# Data brief on crystals of space group I4/mmm that contain cobalt: elastic constant C11, elastic constant C13 and volume per atom

The table lists 8 crystals of space group I4/mmm that contain cobalt with their elastic constant C11, elastic constant C13 and volume per atom. I calculated all values with SevenNet-0 in SevenNet.

| crystal | C11 (GPa) | C13 (GPa) | volume per atom (Å³) |
|---|---|---|---|
| ZrCo2Si6 | 214.15 | 143 | 15.0 |
| TiAl8Co4 | 237.11 | 80 | 13.5 |
| Co3Pd2 | 256.38 | 150 | 12.8 |
| ZrAl8Co4 | 238.65 | 81 | 13.9 |
| FeCo4 | 279.58 | 135 | 10.8 |
| TiAl2Co | 193.34 | 129 | 14.0 |
| SrCaCo2O4 | 220.17 | 43 | 13.1 |
| Al8Co | 81.34 | 66 | 15.4 |

- On the whole, a larger volume per atom mostly comes with a lower elastic constant C11 here.
- Compare ZrAl8Co4 with SrCaCo2O4: ZrAl8Co4 has the larger volume per atom (13.9 Å³ versus 13.1 Å³), but an elastic constant C11 (238.65 GPa) that is higher than that of SrCaCo2O4 (220.17 GPa).
- I find the highest elastic constant C11 for FeCo4 (279.58 GPa) and the lowest for Al8Co (81.34 GPa).
- For the 4 entries that contain aluminium, the mean elastic constant C11 comes to 187.61 GPa. For the others it is 242.57 GPa.